The table lists 7 crystals of three elements with their Poisson's ratio, elastic constant C13, bulk modulus and mean nearest-neighbour distance, calculated with SevenNet-0 in SevenNet 0.13.0.

```
crystal	structure	Poisson's ratio	C13 (GPa)	bulk modulus (GPa)	mean nearest-neighbour distance (Å)
CoCuMo2	P4/mmm	0.4363	303	304.5	2.61
Zr3Nb2N5	R-3m	0.3660	247	286.6	2.26
Nb6PC5	P-31m	0.4179	171	228.6	2.26
ScInO3	R32	0.3335	111	159.2	2.12
Si4GeSn2	R3m	0.3702	47	59.3	2.46
LiScF4	R-3m	0.3122	31	58.8	2.12
NaYF4	R-3m	0.2623	24	50.4	2.28
```

Of all entries, the Poisson's ratio is highest for CoCuMo2, at 0.4363, and lowest for NaYF4, at 0.2623. As a rule, the Poisson's ratio rises with the bulk modulus in this table. Zr3Nb2N5 and Nb6PC5 run against this. Zr3Nb2N5 has the higher bulk modulus (286.6 GPa against 228.6 GPa), but its Poisson's ratio, 0.3660, is lower than the 0.4179 of Nb6PC5.